**Density, formation energy and band gap across crystals of three elements**

We calculated the density, formation energy and band gap of 9 crystals of three elements with LAK, using VASP, and collect the values below.

| crystal | density (g/cm³) | formation energy (eV/atom) | band gap (eV) |
|---|---|---|---|
| AlBO3 (R-3c) | 3.6 | -2.99 | 7.12 |
| ThCs2F6 (P-62m) | 5.8 | -4.00 | 6.78 |
| Li4GeO4 (Cmcm) | 3.1 | -2.20 | 4.98 |
| LaAlO3 (Imma) | 6.4 | -3.67 | 4.34 |
| PbTiO3 (cubic perovskite) | 8.0 | -2.65 | 2.20 |
| HfTi2N3 (I4/mmm) | 8.3 | -1.82 | 0.00 |
| ZrTiSi4 (Amm2) | 4.4 | -0.48 | 0.00 |
| TiGa3N4 (Pm-3m) | 6.6 | -0.46 | 0.00 |
| InCoF4 (P-43m) | 4.0 | -2.29 | 0.00 |

No crystal in the table exceeds the formation energy of TiGa3N4, and none falls below that of ThCs2F6. As the band gap grows, the formation energy tends to fall, though not in every case. An exception appears between Li4GeO4 (band gap 4.98 eV, formation energy -2.20 eV/atom) and PbTiO3 (band gap 2.20 eV, formation energy -2.65 eV/atom). The band gap is larger for Li4GeO4, but its formation energy is higher. Crystals that contain titanium (4 in the table) reach a mean formation energy of -1.35 eV/atom, compared with -3.03 eV/atom for the rest.